Table of maximum zone-centre phonon frequency without LO shift, elastic constant C44 and bulk modulus for crystals that contain molybdenum

The maximum zone-centre phonon frequency without LO shift, elastic constant C44 and bulk modulus of 16 crystals that contain molybdenum were calculated with PBE, using the unnamed code, and are given in the table.

\begin{tabular}{lrrrr}
\hline
crystal & structure & max. phonon at Γ, no LO shift (cm⁻¹) & C44 (GPa) & bulk modulus (GPa) \\
\hline
CsInWMoO8 & P3m1 & 975 & 11 & 22 \\
CsLiMoO4 & F-43m & 924 & 18 & 32 \\
Zn3Mo & Cu3Au type & 239 & 94 & 138 \\
MoTeO6 & P4mm & 916 & 61 & 159 \\
CuAg2Mo2 & I4mm & 216 & 82 & 164 \\
TiAg2MoO6 & P4/mmm & 728 & 56 & 178 \\
ReMoO6 & P4mm & 910 & 62 & 178 \\
Ti2Mo2CN & I-4m2 & 734 & 84 & 191 \\
TiCo2Mo & Heusler & 239 & 91 & 197 \\
NbNiMo2 & Heusler & 224 & 81 & 209 \\
NbWMo2 & Heusler & 242 & 91 & 249 \\
WMoC & I-4m2 & 742 & 153 & 296 \\
Ru6WMo & P-6m2 & 235 & 170 & 304 \\
TiMo2N3 & P-3m1 & 591 & 253 & 322 \\
TaMoC2 & P4/mmm & 591 & 155 & 328 \\
WMoN2 & P6\_3/mmc & 554 & 203 & 367 \\
\hline
\end{tabular}

Crystals with a higher elastic constant C44 mostly have a higher bulk modulus, with some exceptions. One exception: the elastic constant C44 of Zn3Mo is higher than that of NbNiMo2, 94 GPa against 81 GPa, yet its bulk modulus, 138 GPa, is lower than 209 GPa. The elastic constant C44 of TiMo2N3, 253 GPa, is the highest in the table. That of CsInWMoO8, 11 GPa, is the lowest.